Films that contain titanium and their calculated mean nearest-neighbour distance and surface energy

The mean nearest-neighbour distance and surface energy of 10 films that contain titanium are listed in the table below. All values were calculated at the PET-OMAD-S level with UPET.

| crystal | crystal structure | film | mean nearest-neighbour distance (Å) | surface energy (J/m²) |
|---|---|---|---|---|
| TiCoMo(010) | Ima2 | 8.8 Å | 2.425 | 2.686 |
| TiTaSi4(010) | Amm2 | 3.6 Å | 2.481 | 2.156 |
| Hf2TiN3(001) | I4/mmm | 20.2 Å | 2.153 | 1.153 |
| HfTi2CN2(010) | Imm2 | 8.7 Å | 2.092 | 1.593 |
| TiMoSi4(110) | F222 | 6.1 Å | 2.433 | 2.539 |
| HfTi3N4(110) | P4/mmm | 8.7 Å | 2.058 | 1.308 |
| TiN(110) | rock salt | 7.4 Å | 2.013 | 3.043 |
| Hf3TiNb2N6(100) | C2/m | 13.4 Å | 2.163 | 1.208 |
| TiAl4Cu(100) | P4/nmm | 8.1 Å | 2.508 | 0.725 |
| TiRu(110) | CsCl type | 4.4 Å | 2.509 | 2.420 |

The smallest mean nearest-neighbour distance is obtained for TiN(110), with 2.013 Å, and the largest for TiRu(110), with 2.509 Å. The mean nearest-neighbour distance does not vary in any systematic way with the surface energy for these crystals.